## Crystals that contain indium compared by volume per atom, formation energy and minimum optical phonon frequency

For 18 crystals that contain indium, volume per atom, formation energy and minimum optical phonon frequency were computed using SevenNet-0+D3(BJ) in SevenNet, and the results are collected below. The column for mean atomic mass is taken from the formula of each crystal.

| crystal | structure | volume per atom (Å³) | formation energy (eV/atom) | min. optical phonon at Γ (cm⁻¹) | mean atomic mass (u) |
|---|---|---|---|---|---|
| Al3InO6 | R3 | 9.5 | −2.72 | 168.67 | 29.18 |
| ScInO3 | C2/m | 12.8 | −2.60 | 50.22 | 41.55 |
| LuGa2InO6 | P-3m1 | 11.8 | −2.36 | 74.82 | 52.52 |
| ScGa2InO6 | Cm | 12.2 | −2.22 | 71.67 | 39.52 |
| In2BrClO2 | Pmm2 | 21.0 | −1.48 | 39.68 | 62.83 |
| Sc2InN3 | Immm | 11.6 | −1.39 | 154.88 | 41.13 |
| In2Pb2O5 | Ima2 | 16.4 | −1.36 | 47.47 | 80.45 |
| GaInCu2O4 | P-3m1 | 12.5 | −1.23 | 29.65 | 46.95 |
| BaInAs | P3m1 | 31.9 | −0.73 | 74.49 | 109.02 |
| AlGaInN3 | Cc | 12.3 | −0.72 | 119.41 | 42.26 |
| Ga3InSe2S2 | Pm | 24.6 | −0.62 | 35.70 | 68.26 |
| Ga3In5Se5S3 | Pm | 26.7 | −0.56 | 16.71 | 79.64 |
| GaIn3TeSe3 | Cm | 29.7 | −0.46 | 23.41 | 97.34 |
| Ga2In2TeSe3 | P3m1 | 28.4 | −0.45 | 15.49 | 91.70 |
| In3TeSeS | Cm | 30.3 | −0.45 | 10.54 | 97.18 |
| In4Te2SeS | P3m1 | 31.6 | −0.38 | −39.99 | 103.19 |
| In8As3P5 | Pm | 26.4 | −0.17 | 51.18 | 81.14 |
| GaIn6Sb7 | R3 | 34.1 | −0.04 | 41.58 | 115.07 |

The minimum optical phonon frequency mostly runs against the volume per atom here, with some exceptions. Not every pair fits. BaInAs has 31.9 Å³ for the volume per atom and GaInCu2O4 has 12.5 Å³, but the minimum optical phonon frequency of BaInAs (74.49 cm⁻¹) is higher than that of GaInCu2O4 (29.65 cm⁻¹). In the phonon table, a negative frequency stands for an imaginary one. Any such entry means the structure is not stable in this form.